Calculations with r2SCAN, performed in GPAW, provide the mean nearest-neighbour distance, minimum direct gap and density of the 11 crystals that contain beryllium shown below. As a quantity determined by the formula, the mean atomic mass is not among the calculated results.

```
crystal,structure,mean nearest-neighbour distance (Å),minimum direct gap (eV),density (g/cm³),mean atomic mass (u)
BeF2,rutile,1.71,10.091,3.43,15.67
BeF2,fluorite,1.96,8.511,3.36,15.67
BeO,wurtzite,1.65,8.339,2.97,12.51
BeTe,wurtzite,2.45,3.206,5.01,68.31
BeSe,NiAs type,2.46,3.005,4.92,43.99
Be4Te3Se,P-43m,2.35,2.362,4.86,62.23
CaBe2As2,P-3m1,2.45,1.741,3.89,41.59
ZnBeCdTe3,P3m1,2.58,1.698,5.53,94.93
ZnBeTeS,R3m,2.34,1.468,4.56,58.51
BeGeAs2,I-42d,2.30,1.391,4.84,57.87
BePbS2,P3m1,2.32,1.292,5.09,70.08
```

- At 10.091 eV, BeF2 (rutile) has the largest minimum direct gap in the table, and BePbS2, at 1.292 eV, has the smallest.
- As a rule, though with some exceptions, the mean atomic mass is lower for crystals whose minimum direct gap is larger.
- Against this tendency, the mean atomic mass of BeTe is higher than that of CaBe2As2, 68.31 u as opposed to 41.59 u, even though BeTe has the larger minimum direct gap of the two (3.206 eV as opposed to 1.741 eV).
- The comparison of Be4Te3Se with BeGeAs2 also runs against the tendency. With a minimum direct gap of 2.362 eV, compared with 1.391 eV for BeGeAs2, Be4Te3Se has the larger minimum direct gap of the two, but its mean atomic mass is higher: 62.23 u against 57.87 u.